## Longitudinal speed of sound, elastic constant C11 and density of states near the Fermi level of crystals that contain nickel

Calculated values of the longitudinal speed of sound, elastic constant C11 and density of states near the Fermi level are reported for 10 crystals that contain nickel. All calculations were performed with VASP 6.6.1 at the LDA level.

```
crystal             longitudinal speed of sound (km/s)  C11 (GPa)  DOS within 0.2 eV of the Fermi level (states/eV per atom)
AlNiWMo (F-43m)                                   5.45     291.32                                                      0.832
Ni3Pd (Cu3Au type)                                5.97     323.56                                                      1.684
MnNi2 (CdI2 type)                                 6.83     474.65                                                      1.641
TiAlNi2 (Heusler)                                 6.64     250.47                                                      0.846
NiMo3 (Pm-3n)                                     6.53     534.75                                                      1.004
Mn2FeNi (P4/mmm)                                  7.70     475.51                                                      1.353
AlNi (CsCl type)                                  6.89     240.01                                                      0.390
Al6NiRu (P-6m2)                                   6.57     207.78                                                      0.347
Ni3Si (Cu3Au type)                                7.10     375.78                                                      0.524
In2Ni3Au (P6/mmm)                                 4.42     220.02                                                      0.765
```

As a general tendency, crystals whose elastic constant C11 is higher also have a higher density of states near the Fermi level. An exception is provided by NiMo3 and Ni3Pd: NiMo3 has the higher elastic constant C11 (534.75 GPa against 323.56 GPa), yet its density of states near the Fermi level is lower (1.004 states/eV per atom against 1.684 states/eV per atom). The mean elastic constant C11 is 247.39 GPa for the 4 members that contain aluminium and 400.71 GPa for the remainder of the set. The elastic constants C11 range from 207.78 GPa for Al6NiRu to 534.75 GPa for NiMo3.